The values in the table were obtained from MACE-MPA-0 calculations in MACE and cover the density and formation energy of 14 crystals that contain antimony. The column for mean atomic mass was filled in from the formulas, not from the calculations.

| crystal | structure | density (g/cm³) | mean atomic mass (u) | formation energy (eV/atom) |
|---|---|---|---|---|
| In2Au4Pd3Sb3 | P3m1 | 9.9 | 142 | −0.0298 |
| AuPdSn4Sb4 | C222 | 8.0 | 127 | −0.0904 |
| MoSbN | P4/nmm | 7.4 | 77 | 0.4061 |
| SnSb7 | R3m | 6.2 | 121 | 0.0069 |
| Y3Sb2S | P-3m1 | 5.6 | 90 | −1.4101 |
| In4Sb3P | Pmm2 | 5.3 | 107 | −0.1280 |
| CaZn2Sb2 | P-3m1 | 5.2 | 83 | −0.4579 |
| AlIn3Sb4 | Pmm2 | 5.2 | 107 | −0.1281 |
| Ga3InSb3P | Cm | 5.2 | 90 | −0.1550 |
| Ga2In2SbAs2P | Pm | 5.1 | 84 | −0.2239 |
| Ga2In2SbAsP2 | Pmm2 | 4.9 | 78 | −0.2343 |
| MgGeSbN | P3m1 | 4.6 | 58 | −0.2155 |
| Na2NbSbO6 | R3 | 4.4 | 36 | −2.1548 |
| SrMg2Sb2 | P-3m1 | 4.1 | 76 | −0.7556 |

Crystals with a higher density mostly had a higher mean atomic mass as well. Against this tendency, MoSbN had a higher density than AlIn3Sb4 (7.4 g/cm³ against 5.2 g/cm³) but a mean atomic mass that was lower (77 u against 107 u).

The lower density of AlIn3Sb4 came from its larger volume per atom. This was 34.39 Å³, compared with 17.33 Å³ for MoSbN, and it outweighed the heavier atoms of AlIn3Sb4. The highest density in the table was found for In2Au4Pd3Sb3 (9.9 g/cm³), the lowest density for SrMg2Sb2 (4.1 g/cm³).